This table lists the maximum shift of a host atom and outward shift of the neighbours of 8 cadmium vacancies in crystals that contain sulfur. The values were calculated with Stillinger-Weber in LAMMPS 22 Jul 2025.

| crystal | crystal structure | defect | max. shift of a host atom (Å) | mean outward shift of neighbours (Å) |
|---|---|---|---|---|
| CdZnS2 | R3m | Cd vacancy (site 2 of 2), cell of 31 atoms | 0.511 | -0.447 |
| Zn2CdSeS2 | I-4m2 | Cd vacancy, cell of 29 atoms | 0.463 | -0.459 |
| Cd5Se4S | Imm2 | Cd vacancy (next to 4 Se), cell of 29 atoms | 0.025 | -0.017 |
| Cd3TeSeS | P3m1 | Cd vacancy (next to 3 S and 1 Te), cell of 35 atoms | 0.134 | 0.089 |
| ZnCd5Te5S | P3m1 | Cd vacancy (site 3 of 5), cell of 35 atoms | 0.492 | -0.351 |
| Cd3SeS2 | Imm2 | Cd vacancy (next to 2 S and 2 Se), cell of 29 atoms | 0.402 | -0.162 |
| ZnCd2Hg2S5 | Cm | Cd vacancy (site 1 of 2), cell of 49 atoms | 0.493 | -0.323 |
| Cd5Se2S3 | R3m | Cd vacancy (site 2 of 5), cell of 29 atoms | 0.042 | 0.026 |

Of all crystals in the table, the Cd vacancy in CdZnS2 has the largest maximum shift of a host atom, at 0.511 Å. The Cd vacancy in Cd5Se4S has the smallest maximum shift of a host atom, at 0.025 Å. When the outward shift of the neighbours is larger, the maximum shift of a host atom is usually smaller. The trend does not hold for the Cd vacancy in Cd3TeSeS and the Cd vacancy in Cd5Se4S. The Cd vacancy in Cd3TeSeS has an outward shift of the neighbours of 0.089 Å, while the Cd vacancy in Cd5Se4S has -0.017 Å. However, the Cd vacancy in Cd3TeSeS has a maximum shift of a host atom of 0.134 Å, which is larger than the 0.025 Å of the Cd vacancy in Cd5Se4S.